Electron affinity, mean nearest-neighbour distance and ionisation energy of single layers that contain nitrogen

Listed here are 11 single layers that contain nitrogen together with their electron affinity, mean nearest-neighbour distance and ionisation energy, each obtained from an r2SCAN calculation in VASP.

```
crystal,electron affinity (eV),mean nearest-neighbour distance (Å),ionisation energy (eV)
ZrNCl,4.74,2.344,6.9
AlB3N4,1.17,1.494,5.8
AlB2N3,1.29,1.514,5.7
Al3BN4,2.06,1.617,5.6
AlN,2.09,1.792,5.6
GaN,2.83,1.841,5.5
AlBN2,1.63,1.532,5.5
B2AsN,3.86,1.594,5.4
Ga3P2N,3.39,1.979,5.1
B2SbN,4.34,1.653,4.7
B3P2N,3.34,1.592,4.5
```

Taken as a whole, the table shows a tendency for the electron affinity to be larger in crystals whose mean nearest-neighbour distance is larger. AlN goes against this trend. Its mean nearest-neighbour distance is larger than that of B2AsN, 1.792 Å against 1.594 Å. Yet its electron affinity is smaller, 2.09 eV against 3.86 eV.